Below are 6 crystals of space group I4/mcm with their elastic constant C13, lattice parameter c and shear modulus. The values come from calculations with EAM, run in LAMMPS 22 Jul 2025.

| crystal | C13 (GPa) | c (Å) | shear modulus (GPa) |
|---|---|---|---|
| Al2Cu | 96.3 | 4.91 | 55 |
| Ta2Co | 119.6 | 4.96 | 49 |
| CoMo2 | 169.6 | 4.93 | 127 |
| Ta2Ag | 160.2 | 5.32 | 56 |
| Ta2Ni | 122.3 | 4.92 | 51 |
| NiMo2 | 163.7 | 4.90 | 128 |

The elastic constant C13 and the shear modulus tend to go together. A higher elastic constant C13 usually comes with a higher shear modulus. Ta2Co and Al2Cu go against this. The elastic constant C13 of Ta2Co is higher, 119.6 GPa against 96.3 GPa. Yet its shear modulus is lower, 49 GPa against 55 GPa. At 169.6 GPa, the elastic constant C13 of CoMo2 is the highest here. The elastic constant C13 of Al2Cu, 96.3 GPa, is the lowest.